**Table of volume per atom and elastic constant C44 for crystals of space group P3m1**

The volume per atom and elastic constant C44 listed here for 14 crystals of space group P3m1 are calculated values (PBE, SIESTA 5.4.2).

| crystal | volume per atom (Å³) | C44 (GPa) |
|---|---|---|
| GaAlAs2 | 24.07 | 32.4 |
| MgSnN2 | 14.86 | 49.5 |
| La2MgAu2Sn | 26.72 | 22.1 |
| AlGa2SbP2 | 24.02 | 33.1 |
| TiSiC2 | 11.95 | 67.5 |
| AlIn3N4 | 14.99 | 49.2 |
| MgGeN2 | 12.61 | 51.5 |
| MgZnNF | 14.32 | 39.8 |
| ScInN2 | 15.44 | 45.3 |
| In3CoCu | 19.01 | 44.1 |
| MgHgNF | 16.66 | 23.3 |
| Si3Sn | 24.24 | 37.1 |
| MgCdNF | 16.20 | 21.1 |
| CdGeN2 | 14.28 | 38.1 |

In this table, a larger volume per atom usually comes with a lower elastic constant C44. Not every pair fits. Although the volume per atom of Si3Sn is larger than that of MgCdNF (24.24 Å³, 16.20 Å³), its elastic constant C44, 37.1 GPa, is higher than the 21.1 GPa of MgCdNF. Averaged over the 3 crystals that contain fluorine, the elastic constant C44 is 28.1 GPa, against 42.7 GPa for the rest. The elastic constant C44 ranges from 21.1 GPa for MgCdNF to 67.5 GPa for TiSiC2. No steady rise or fall in elastic constant C44 appears down the group: MgZnNF 39.8 GPa, MgCdNF 21.1 GPa, MgHgNF 23.3 GPa.